**Computed formation energy, volume per atom, density of states near the Fermi level and density for crystals that contain aluminium**

The formation energy, volume per atom, density of states near the Fermi level and density reported here for 12 crystals that contain aluminium are calculated values. They were obtained with VASP 6.6.1, using PBE.

| crystal | structure | formation energy (eV/atom) | volume per atom (Å³) | DOS within 0.2 eV of the Fermi level (states/eV per atom) | density (g/cm³) |
|---|---|---|---|---|---|
| LaTiAl2O6 | P3m1 | -2.5903 | 10.9 | 0.23 | 5.15 |
| Ca2AlAuO4 | P4/mmm | -1.8562 | 13.3 | 0.20 | 5.73 |
| Al3PtRhRu | P4mm | -0.9410 | 13.9 | 0.23 | 9.58 |
| Al2B2SbN3 | Amm2 | -0.1991 | 14.6 | 0.19 | 3.39 |
| Al5CuWMo | P4/mmm | -0.2016 | 14.8 | 0.12 | 6.72 |
| TaAlRu2 | P4/mmm | -0.6594 | 14.8 | 0.24 | 11.50 |
| Al3Cu | R-3m | -0.0627 | 15.2 | 0.36 | 3.95 |
| ZnAl4 | R-3m | 0.0030 | 16.3 | 0.38 | 3.54 |
| Al2Ge | CdI2 type | 0.1171 | 17.4 | 0.42 | 4.03 |
| AlAg6Bi | Pmm2 | 0.0121 | 19.3 | 0.29 | 9.51 |
| Sc2Al2Sn | P4/mbm | -0.4191 | 20.9 | 0.46 | 4.17 |
| Sc2AlSb3 | P-6m2 | -0.5056 | 25.5 | 0.33 | 5.23 |

In general, a larger volume per atom is accompanied by a higher density of states near the Fermi level. Counter to this tendency, the density of states near the Fermi level of Al5CuWMo (0.12 states/eV per atom) is lower than that of LaTiAl2O6 (0.23 states/eV per atom), even though the volume per atom of Al5CuWMo is larger (14.8 Å³ vs 10.9 Å³). The volume per atom ranges from 10.9 Å³ for LaTiAl2O6 to 25.5 Å³ for Sc2AlSb3.